Results for crystals that contain tin: effective electron mass and minimum direct gap

This entry gives the calculated effective electron mass and minimum direct gap for 9 crystals that contain tin, obtained with PBE in GPAW. The formula gives the mean atomic mass directly. It is not an outcome of the calculations.

| crystal | electron mass (mₑ) | minimum direct gap (eV) | mean atomic mass (u) |
|---|---|---|---|
| HfGe2SnO8 (I-4m2) | 0.283 | 2.105 | 48 |
| K4SnS4 (P-43m) | 0.420 | 1.899 | 45 |
| Si3SnO8 (Immm) | 0.328 | 3.247 | 28 |
| Mg4SiGe2SnN8 (P1) | 0.257 | 2.490 | 31 |
| HfCd2SnO6 (I4/m) | 0.234 | 1.140 | 62 |
| BaCaTiSnO6 (I-4) | 0.667 | 2.729 | 44 |
| ZnSnSeS (P3m1) | 0.414 | 1.248 | 74 |
| SnSiO4 (P6_3) | 0.581 | 3.039 | 35 |
| Ge5SnN8 (I-4) | 0.160 | 1.135 | 42 |

Crystals with a higher mean atomic mass tend to have a smaller minimum direct gap, though not in every case. One exception involves HfGe2SnO8 and Ge5SnN8. The mean atomic mass of HfGe2SnO8 (48 u) exceeds that of Ge5SnN8 (42 u), while its minimum direct gap (2.105 eV) is larger than that of Ge5SnN8 (1.135 eV). The minimum direct gap ranges from 1.135 eV for Ge5SnN8 to 3.247 eV for Si3SnO8. Averaged over the 3 crystals that contain silicon, the minimum direct gap is 2.925 eV. The remaining crystals average 1.709 eV.